Table of maximum shift of a host atom and defect formation energy for point defects in crystals that contain tantalum

For 19 point defects in crystals that contain tantalum, the maximum shift of a host atom and defect formation energy were calculated with r2SCAN in VASP and are given in the table.

| crystal | crystal structure | defect | max. shift of a host atom (Å) | defect formation energy (eV) |
|---|---|---|---|---|
| Ta6C2N | P312 | C vacancy (site 1 of 2), cell of 26 atoms | 0.032 | 2.7 |
| Cs2TaBr6 | Fm-3m | Cs vacancy, cell of 35 atoms | 0.042 | 2.7 |
| Ta3Al5 | P4/mmm | Ta vacancy (site 1 of 3), cell of 31 atoms | 0.073 | 2.2 |
| ZrTa4C5 | R-3m | Zr vacancy, cell of 39 atoms | 0.088 | 5.9 |
| TaNbN | P31m | O interstitial, cell of 28 atoms | 0.089 | -1.6 |
| TaWN2 | Pmm2 | H interstitial, cell of 33 atoms | 0.106 | 1.8 |
| TaW2CN2 | P3m1 | W vacancy (next to 6 N), cell of 23 atoms | 0.132 | 0.1 |
| Ti2Ta2NbVC6 | Amm2 | C vacancy (site 2 of 6), cell of 23 atoms | 0.155 | 0.3 |
| TaNb3N4 | Cm | Nb vacancy (site 2 of 3), cell of 23 atoms | 0.157 | 3.5 |
| TiTaMo2Si8 | C222 | Mo vacancy, cell of 23 atoms | 0.186 | 3.1 |
| TiTa3Si8 | C222 | Ta vacancy (10-fold site), cell of 23 atoms | 0.213 | 3.3 |
| TaB2 | P6/mmm | O interstitial, cell of 25 atoms | 0.267 | 2.4 |
| ZrHfTa2O8 | Pm | O interstitial, cell of 25 atoms | 0.268 | -2.9 |
| Ta3CN2 | Pmm2 | Ta vacancy (site 1 of 4), cell of 23 atoms | 0.270 | 5.7 |
| Ta2NbC3 | P-3m1 | C interstitial, cell of 25 atoms | 0.280 | 5.4 |
| Ti3TaSi4 | Pmmm | Si-on-Ti antisite (site 2 of 3), cell of 32 atoms | 0.304 | 1.7 |
| TaSiC2 | P3m1 | Si vacancy, cell of 35 atoms | 0.418 | 3.0 |
| K3TaO8 | I-42m | O vacancy (5-fold site), cell of 23 atoms | 0.615 | 0.0 |
| TaNbP2 | Cm | Ta interstitial, cell of 25 atoms | 1.517 | 6.7 |

No clear relation between the maximum shift of a host atom and the defect formation energy is seen in this table. The maximum shift of a host atom of the O interstitial in ZrHfTa2O8 (0.268 Å) is close to that of the Ta vacancy in Ta3CN2 (0.270 Å), while the defect formation energy differs markedly: -2.9 eV against 5.7 eV. The maximum shift of a host atom ranges from 0.032 Å for the C vacancy in Ta6C2N to 1.517 Å for the Ta interstitial in TaNbP2. All defects are taken as neutral. Their energies are given for atoms exchanged with the pure elements.